# Table of volume per atom, formation energy and maximum atomic spin moment for crystals of space group P6_3/mmc

For each of 9 crystals of space group P6_3/mmc, the following table gives the volume per atom, formation energy and maximum atomic spin moment as calculated with PBE+U in VASP 6.6.1.

```
crystal      volume per atom (Å³)  formation energy (eV/atom)  max. spin moment of an atom (μB)
Sr3Co2MoO9                  11.96                      -2.377                              0.00
Sr3Ni2MoO9                  12.43                      -2.247                              1.51
Zn4CrInO7                   12.40                      -1.866                              3.02
LuZn4FeO7                   12.53                      -2.189                              4.32
K3Mn2FeF9                   15.77                      -2.933                              4.65
EuIn2Tl2Pt4                 22.14                      -0.376                              6.67
Eu2LuNi7C2                  13.63                      -0.150                              6.74
Eu2SnBi3                    34.47                      -0.404                              6.79
GdMg2Cu9                    14.93                      -0.165                              6.93
```

Moving to entries with a larger volume per atom, one usually finds that the maximum atomic spin moment is larger as well. This does not hold for K3Mn2FeF9 compared with Eu2LuNi7C2. With a larger volume per atom, 15.77 Å³ versus 13.63 Å³, K3Mn2FeF9 nonetheless has a smaller maximum atomic spin moment, 4.65 μB versus 6.74 μB.